Crystals of space group Pm-3m that contain phosphorus and their volume per atom and density

We use VASP 6.6.1 with PBE to calculate the volume per atom and density of 10 crystals of space group Pm-3m that contain phosphorus. The table shows the results. We obtain the mean atomic mass from the formula, not from the calculations.

| crystal | volume per atom (Å³) | mean atomic mass (u) | density (g/cm³) |
|---|---|---|---|
| CuP6 | 27.1 | 35.63 | 2.19 |
| Ca3AsP | 30.4 | 45.23 | 2.47 |
| Ge3P5 | 17.0 | 46.59 | 4.54 |
| K3RuP | 45.6 | 49.87 | 1.81 |
| Mo3P4 | 16.0 | 58.82 | 6.09 |
| Ti3SbP | 19.2 | 59.27 | 5.12 |
| Rb3Sb2P3 | 35.5 | 74.11 | 3.46 |
| Zn3AuP | 22.8 | 84.82 | 6.19 |
| Ba3SbP | 45.7 | 112.94 | 4.11 |
| W4P3 | 16.1 | 118.33 | 12.21 |

Of all the crystals here, Ba3SbP shows the largest volume per atom, at 45.7 Å³, while Mo3P4 shows the smallest volume per atom, at 16.0 Å³. The volume per atom and the density mostly move in opposite directions: a larger volume per atom usually comes with a lower density. The trend breaks for Ba3SbP and CuP6. Although the volume per atom of Ba3SbP is larger (45.7 Å³, compared with 27.1 Å³ for CuP6), the density of Ba3SbP is higher (4.11 g/cm³, compared with 2.19 g/cm³). The mean atomic mass explains the result. It is 112.94 u for Ba3SbP and 35.63 u for CuP6. Density is this mass divided by the volume per atom, so the heavier atoms of Ba3SbP make it the denser crystal even though its volume per atom is larger. Because PBE usually overestimates volumes slightly, the densities here are likely slightly too low.